Below, the electron affinity and band gap are listed for 19 films that contain silicon. These values were obtained from calculations with HSE06 in VASP. The calculations were done on structures that had previously been relaxed with PBEsol.

```
crystal         crystal structure                     film  electron affinity (eV)  band gap (eV)
HfSiO4(110)              I4_1/amd                    9.3 Å                    2.98           6.11
SiO2(110)                       –   12 Å, O at the surface                    3.45           5.82
Lu2Si2O7(110)                C2/m                   10.6 Å                    2.07           5.77
Si2N2O(010)                Cmc2_1                   11.0 Å                    2.91           4.61
LaTaSi2O8(100)              I-4m2                   10.3 Å                    3.48           4.59
SiC(10-10)                 P6_3mc          8.0 Å, H-capped                    1.89           3.77
SnSiO4(010)                     –    9 Å, O at the surface                    5.32           3.76
Si3SeO5(110)                    –  11 Å, Se at the surface                    3.49           3.71
TiSiN2O(010)                   Cc                   11.6 Å                    2.96           3.06
Si4GeSn(010)                   Cm          4.0 Å, H-capped                    2.65           2.82
SiGe5(100)                   Imm2          4.0 Å, H-capped                    2.60           2.79
SiGeO4(001)               P-42_1m                   16.7 Å                    4.92           2.76
SiGe3(10-10)               P6_3mc          3.4 Å, H-capped                    2.81           2.54
TiSiO4(100)                  Cmmm                   15.6 Å                    6.16           2.47
Si3GeSn2(100)                Imm2          6.2 Å, H-capped                    3.27           1.74
Si3SnC4(11-20)               P3m1                    6.4 Å                    4.05           1.66
Si2Ge(100)                   C2/m         11.7 Å, H-capped                    3.33           1.66
Si2Ge3Sn(100)               I-4m2          8.1 Å, H-capped                    3.22           1.54
CaMgSi(010)                     –   9 Å, Mg at the surface                    2.77           0.69
```

The largest band gap in the table is found for HfSiO4(110) (6.11 eV), and the smallest for CaMgSi(010) (0.69 eV). When the crystals are compared by electron affinity and by band gap, no clear connection between the two is found. The mean band gap is 4.27 eV among the 10 crystals that contain oxygen and 2.13 eV among the others.